### Data on density, band gap and mean nearest-neighbour distance for crystals that contain oxygen

Calculations with rSCAN in GPAW give the density, band gap and mean nearest-neighbour distance of 9 crystals that contain oxygen, collected in the table. The mean atomic mass requires no calculation, as the formula determines it.

| crystal | structure | density (g/cm³) | mean atomic mass (u) | band gap (eV) | mean nearest-neighbour distance (Å) |
|---|---|---|---|---|---|
| TiO2 | P3_221 | 2.248 | 26.6 | 3.9 | 1.808 |
| Sc6Al2O | Fm-3m | 3.282 | 37.7 | 0.0 | 2.394 |
| KNbO3 | R3m | 4.620 | 36.0 | 3.0 | 2.044 |
| ZnO | wurtzite | 5.742 | 40.7 | 1.3 | 1.968 |
| Cu2O | Pn-3m | 6.130 | 47.7 | 0.8 | 1.846 |
| BaCaScTaO6 | F-43m | 6.181 | 49.9 | 3.6 | 2.170 |
| GaInCu2O4 | P-3m1 | 6.349 | 47.0 | 0.8 | 1.910 |
| KLaHfTiO6 | F-43m | 6.480 | 50.0 | 2.9 | 2.136 |
| TiNbW2O8 | Pmmm | 7.942 | 53.0 | 0.0 | 1.979 |

A higher mean atomic mass mostly goes with a higher density. Sc6Al2O departs from this trend: its mean atomic mass of 37.7 u exceeds the 36.0 u of KNbO3, yet its density of 3.282 g/cm³ is lower than the 4.620 g/cm³ of KNbO3.

The lower density of Sc6Al2O relative to KNbO3 arises from its larger volume per atom, 19.10 Å³ compared with 12.94 Å³. This outweighs its higher mean atomic mass. The highest density belongs to TiNbW2O8 (7.942 g/cm³), the lowest to TiO2 (2.248 g/cm³).